**Calculated band gaps: crystals of space group C2/m**

Calculated band gaps are given here for 9 crystals of space group C2/m. The method is PBE, and the program is VASP 6.6.1. These calculations start from structures relaxed with r2SCAN. The mean atomic mass is taken from the formula, not from the calculations. The band gaps here come from PBE. Such values are usually smaller than measured ones.

\begin{tabular}{lrr}
\hline
crystal & band gap (eV) & mean atomic mass (u) \\
\hline
Zn2Pb3Te4Se & 0.372 & 134.17 \\
Sn4TeSeS2 & 0.000 & 93.19 \\
Ge3SnS4 & 0.000 & 58.10 \\
In2O3 & 0.702 & 55.53 \\
ZrHfGe2O8 & 2.106 & 45.25 \\
ZrHfTi2O8 & 2.142 & 41.12 \\
TiRu3O8 & 0.000 & 39.92 \\
ZrHfSi2O8 & 2.658 & 37.82 \\
Ti5C2N3 & 0.000 & 30.54 \\
\hline
\end{tabular}

Split the table by whether the crystals contain zirconium. The 3 that do have a mean band gap of 2.302 eV. The others have a mean of 0.179 eV. Sorting the table by the mean atomic mass does not bring the band gaps into any clear order.